**Calculated values of density of states near the Fermi level and substitution energy for antimony-doped crystals**

Listed below are 16 antimony-doped crystals. For each, the density of states near the Fermi level and substitution energy were obtained by calculation with PBEsol in VASP 6.6.1.

| crystal | crystal structure | defect | DOS within 0.4 eV of the Fermi level (states/eV per atom) | substitution energy (eV) |
|---|---|---|---|---|
| Ta2NbN3 | P-62c | Sb-doped, cell of 36 atoms | 0.149 | 6.6 |
| WMoSi3Ge | P4mm | Sb-doped, cell of 24 atoms | 0.179 | 1.5 |
| CdSnP2 | R3m | Sb-doped, cell of 28 atoms | 0.185 | 1.1 |
| Si3Sn2 | R-3m | Sb-doped, cell of 30 atoms | 0.190 | 0.4 |
| W5Si6Ge4 | Cm | Sb-doped, cell of 30 atoms | 0.197 | 1.6 |
| SnC | R-3m | Sb-doped, cell of 28 atoms | 0.216 | 1.1 |
| SiSn | P3m1 | Sb-doped, cell of 24 atoms | 0.252 | 0.7 |
| CuAg5Sn2 | Pm | Sb-doped, cell of 32 atoms | 0.271 | 0.3 |
| AgBiTe2 | R-3m | Sb-doped, cell of 28 atoms | 0.300 | 0.6 |
| Zn3CdAg3Sn | Pmm2 | Sb-doped, cell of 32 atoms | 0.306 | 0.3 |
| LiBi | P4/mmm | Sb-doped, cell of 32 atoms | 0.330 | 0.0 |
| Pt3Pb | Cu3Au type | Sb-doped, cell of 32 atoms | 0.367 | -0.3 |
| TiMo3N4 | P-6m2 | Sb-doped, cell of 32 atoms | 0.416 | 4.8 |
| BaCu2AsP | I4mm | Sb-doped, cell of 25 atoms | 0.450 | 0.4 |
| Sc5Pb3 | P6_3/mcm | Sb-doped, cell of 32 atoms | 0.792 | -1.0 |
| Nb3Sn | Pm-3n | Sb-doped, cell of 32 atoms | 1.120 | -0.5 |

The density of states near the Fermi level ranges from 0.149 states/eV per atom for Sb-doped Ta2NbN3 to 1.120 states/eV per atom for Sb-doped Nb3Sn. A higher density of states near the Fermi level goes, as a rule, with a lower substitution energy. A counterexample is provided by Sb-doped TiMo3N4 and Sb-doped Si3Sn2. The density of states near the Fermi level is 0.416 states/eV per atom for Sb-doped TiMo3N4 and 0.190 states/eV per atom for Sb-doped Si3Sn2, so that of Sb-doped TiMo3N4 is higher. The substitution energy is 4.8 eV for Sb-doped TiMo3N4 and 0.4 eV for Sb-doped Si3Sn2, so that of Sb-doped TiMo3N4 is higher. Only neutral defects are treated, and the pure elements serve as the source and sink of the exchanged atoms.